On the band gap, ionisation energy and electron affinity of sheets that contain sulfur

The following table gives the calculated band gap, ionisation energy and electron affinity of 9 sheets that contain sulfur. The calculations were carried out with PBE+D3 in CP2K 2026.2. The geometries had been obtained in advance by relaxation with PBE+D3(BJ).

```
crystal                 form  band gap (eV)  ionisation energy (eV)  electron affinity (eV)
CaBiS2F         single layer          0.722                     4.9                   4.205
As2S3           single layer          2.051                     5.5                   3.484
GaInS2              4 layers          1.216                     5.8                   4.588
GaS      parallel, S over Ga          2.069                     6.0                   3.932
Ga2SeS          single layer          2.189                     6.0                   3.818
SnSeS               3 layers          0.798                     6.1                   5.331
SiS2                3 layers          3.106                     6.5                   3.366
In2S3           single layer          1.084                     6.9                   5.832
SnS2            single layer          1.554                     6.9                   5.380
```

A tendency is seen for the band gap to decrease as the electron affinity increases: crystals with a larger electron affinity mostly show a smaller band gap. An exception is provided by SnS2 and CaBiS2F. The electron affinity is larger for SnS2, at 5.380 eV compared with 4.205 eV, yet the band gap of SnS2 is larger, at 1.554 eV compared with 0.722 eV. The values of the band gap extend from 0.722 eV, obtained for CaBiS2F, up to 3.106 eV, obtained for SiS2.